Crystals of space group C222: calculated Poisson's ratio and lattice parameter c

The following table reports calculated Poisson's ratio and lattice parameter c for 11 crystals of space group C222, obtained with GFN1-xTB in tblite. The mean atomic mass listed in the table is not a calculated quantity but follows directly from the chemical formula.

```
crystal      Poisson's ratio  c (Å)  mean atomic mass (u)
B6SbAsP4                0.18  4.686                    32
Al6AsP5                 0.28  5.559                    33
Al6P5N                  0.28  5.422                    28
AlGa2As3                0.29  5.699                    65
Al5InP6                 0.29  5.630                    36
Al2Ga3InAs6             0.30  5.726                    69
AlGa2In2P5              0.30  5.729                    55
Al6SbAsP4               0.31  5.609                    40
In6P5N                  0.33  5.849                    71
Al4GaInAs6              0.34  5.703                    62
In3As2P                 0.37  6.042                    88
```

For the majority of entries, a crystal whose Poisson's ratio is higher than that of another also has a larger lattice parameter c. This trend is not without exceptions. Al6SbAsP4 has a higher Poisson's ratio than AlGa2As3 (0.31 against 0.29), yet its lattice parameter c is smaller (5.609 Å against 5.699 Å).